## Calculated minimum direct gap and formation energy of crystals of space group F-43m

For 17 crystals of space group F-43m, the minimum direct gap and formation energy were calculated with HSE06 in VASP, and the results are collected in the following table.

```
crystal,minimum direct gap (eV),formation energy (eV/atom)
Li6PClO5,7.32,-2.3137
Li6PBrO5,7.10,-2.2866
Li6PIO5,7.00,-2.2171
ZrSiO4,6.41,-3.1946
HfSiO4,6.36,-3.2431
TiSiO4,6.19,-3.0867
SnSiO4,5.00,-2.1199
SiGe6O8,3.68,-1.4910
SiPb6O8,3.48,-1.4863
SiPbO4,3.05,-1.5968
SiSn6O8,2.61,-1.5855
MgZrAlIr,2.03,-0.8059
MgZrInIr,1.87,-0.6435
MgZrTlIr,1.62,-0.4033
LiScRhSb,1.54,-1.0700
LiYRhSb,1.37,-1.0555
LiLuRhSb,1.29,-1.0181
```

The values of the formation energy extend from −3.2431 eV/atom, obtained for HfSiO4, up to −0.4033 eV/atom, obtained for MgZrTlIr. In general, a higher formation energy is accompanied by a smaller minimum direct gap, although the relation is not strict. An exception is provided by Li6PClO5 and HfSiO4. The formation energy is higher for Li6PClO5, at −2.3137 eV/atom compared with −3.2431 eV/atom, yet the minimum direct gap of Li6PClO5 is larger, at 7.32 eV compared with 6.36 eV. In the series TiSiO4 −3.0867 eV/atom, ZrSiO4 −3.1946 eV/atom, HfSiO4 −3.2431 eV/atom, in which a single element is replaced by the next one down its group, the formation energy falls at each step. Averaged over the 11 crystals that contain oxygen, the formation energy amounts to −2.2383 eV/atom. For the rest of the table the corresponding mean is −0.8327 eV/atom.